### Band gap and effective hole mass across crystals that contain germanium

The band gap and effective hole mass of 10 crystals that contain germanium were calculated with AM05 in VASP and are gathered in the table that follows. All structures were first relaxed with PBEsol, and the properties were then calculated on those geometries. No calculation lies behind the mean atomic mass, which is determined by the composition given in the formula.

```
crystal	structure	band gap (eV)	mean atomic mass (u)	hole mass (mₑ)
Si4Ge3SnC8	R3m	1.2	34.1	0.446
Si8GeSn	P1	0.5	41.6	0.196
Mg2Ge2N3Cl3	R3	1.9	34.2	1.365
Mg2SiGeO6	R3	4.7	24.5	2.232
Ge3Te2S	Cm	0.4	84.2	0.070
Si5GeN8	Pm	4.0	23.2	1.078
Si5GeN8	Cc	4.2	23.2	1.420
Si4GeC5	I-4	1.4	24.5	0.469
HfPtGe	half-Heusler	1.2	148.7	0.324
Si4GeSn3C8	R3m	0.9	39.8	0.451
```

Of the crystals in the table, Mg2SiGeO6 has the largest effective hole mass, at 2.232 mₑ, and Ge3Te2S has the smallest, at 0.070 mₑ. On the whole, the band gap follows the effective hole mass. Where the effective hole mass is larger, the band gap is usually larger too. Compare Si4GeSn3C8 with HfPtGe. The former has the larger effective hole mass, 0.451 mₑ against 0.324 mₑ, but its band gap is smaller, 0.9 eV against 1.2 eV.